Table of maximum zone-centre phonon frequency without LO shift and mean nearest-neighbour distance for crystals that contain aluminium

We calculate the maximum zone-centre phonon frequency without LO shift and mean nearest-neighbour distance of 10 crystals that contain aluminium. We use PET-MAD-S 1.6 and run the calculations in UPET 0.3.1. The table below shows the results. The mean atomic mass is not a calculated result. It follows from the formula alone.

```
crystal     structure  max. phonon at Γ, no LO shift (cm⁻¹)  mean atomic mass (u)  mean nearest-neighbour distance (Å)
Sc3AlN4          Cmmm                                   710                 27.23                                 2.16
Sc5AlN6          P31m                                   659                 27.98                                 2.05
Y2Al3BN6           Cm                                  1239                 29.47                                 1.83
YSc2AlN4       I4/mmm                                   549                 32.73                                 2.14
AlInB2P4          R3m                                   748                 35.91                                 2.12
Al5As2P3           C2                                   423                 37.77                                 2.39
AlGa4As2P3        R3m                                   445                 54.86                                 2.38
Al4SbAs3        P-43m                                   379                 56.81                                 2.50
AlIn5As2P4       P3m1                                   471                 72.90                                 2.43
Hf4Al2CN        P-3m1                                   612                 99.24                                 2.42
```

The maximum zone-centre phonon frequency without LO shift of Y2Al3BN6 is 1239 cm⁻¹. This is the highest value here. The lowest value belongs to Al4SbAs3, at 379 cm⁻¹. The maximum zone-centre phonon frequency without LO shift and the mean nearest-neighbour distance tend to move in opposite directions. A higher maximum zone-centre phonon frequency without LO shift usually goes with a smaller mean nearest-neighbour distance. An exception is AlIn5As2P4 against Al5As2P3: AlIn5As2P4 has the higher maximum zone-centre phonon frequency without LO shift of the two (471 cm⁻¹ against 423 cm⁻¹), yet its mean nearest-neighbour distance of 2.43 Å is larger than that of Al5As2P3 (2.39 Å). The mean maximum zone-centre phonon frequency without LO shift is 430 cm⁻¹ for the 4 crystals that contain arsenic and 753 cm⁻¹ for all others.